## Calculated values of maximum zone-centre phonon frequency without LO shift and minimum optical phonon frequency for a set of crystals that contain sodium

Here you will find 10 crystals that contain sodium together with their maximum zone-centre phonon frequency without LO shift and minimum optical phonon frequency. Every value comes from a PET-OMat-S calculation run in UPET 0.3.1.

```
crystal    structure  max. phonon at Γ, no LO shift (cm⁻¹)  min. optical phonon at Γ (cm⁻¹)
NaFe2Sb2      I4/mmm                                240.46                            68.82
Na2AlGaS4        I-4                                428.34                            90.62
NaMgGe        P4/nmm                                270.06                           104.73
Na2CoGeO4      P-3m1                                574.63                           −92.32
Na6HS2Cl          C2                                844.31                           −64.03
Na2HgO2       I4/mmm                                611.53                           113.93
NaInTe2         R-3m                                156.67                            52.61
NaLiC2          C2/c                               1872.64                            83.92
Na2IBr        P4/mmm                                152.10                            41.52
NaHO            Cmcm                               3723.24                          −160.48
```

The maximum zone-centre phonon frequency without LO shift does not follow the minimum optical phonon frequency in any obvious pattern within this set. The highest maximum zone-centre phonon frequency without LO shift in this set belongs to NaHO (3723.24 cm⁻¹). The lowest belongs to Na2IBr (152.10 cm⁻¹). A quick reminder about the table: imaginary phonon frequencies are listed as negative numbers, and any of them means the structure is not stable in this form. Calculations of this kind do not show whether all of these crystals can actually be made, and some of them exist only on paper.